**Computed volumes per atom of selected crystals that contain tantalum**

Listed here are the volumes per atom of 11 crystals that contain tantalum, as obtained from LDA calculations run in SIESTA. The mean atomic mass in the table is not a result of the calculations. It follows directly from the formula.

| crystal | mean atomic mass (u) | volume per atom (Å³) |
|---|---|---|
| TaVN2 (P-6) | 64.98 | 10.0 |
| Ta3NbSiC3 (Immm) | 87.48 | 12.1 |
| TaVSiC (R3m) | 68.00 | 12.4 |
| TaVWMoO11 (R3m) | 45.84 | 14.2 |
| TaO2F (P4_2/mmc) | 57.99 | 14.5 |
| TaWSi2 (P-6m2) | 105.24 | 14.9 |
| TaAlW5Mo (R3m) | 152.89 | 15.4 |
| TaW14Mo (I-42m) | 178.17 | 15.8 |
| TiTa2W (Heusler) | 148.40 | 16.3 |
| HfTaSe4 (P2/m) | 112.55 | 21.8 |
| TaPt2Te6 (C2/m) | 148.52 | 25.5 |

If one sorts the crystals by mean atomic mass, the volume per atom mostly increases along with it: a higher mean atomic mass tends to come with a larger volume per atom. One exception is Ta3NbSiC3. Its mean atomic mass is higher than that of TaO2F (87.48 u against 57.99 u), and still its volume per atom, at 12.1 Å³, is smaller than that of TaO2F, at 14.5 Å³. Likewise, TaAlW5Mo does not follow the tendency when set beside HfTaSe4. Although TaAlW5Mo has a higher mean atomic mass than HfTaSe4 (152.89 u and 112.55 u), its volume per atom is smaller, at 15.4 Å³ against 21.8 Å³ for HfTaSe4. No crystal in the table exceeds the volume per atom of TaPt2Te6, which is 25.5 Å³, and none falls below that of TaVN2, which is 10.0 Å³. If we separate the 3 crystals that contain vanadium from the rest, their mean volume per atom is 12.2 Å³, against 17.0 Å³ for the rest.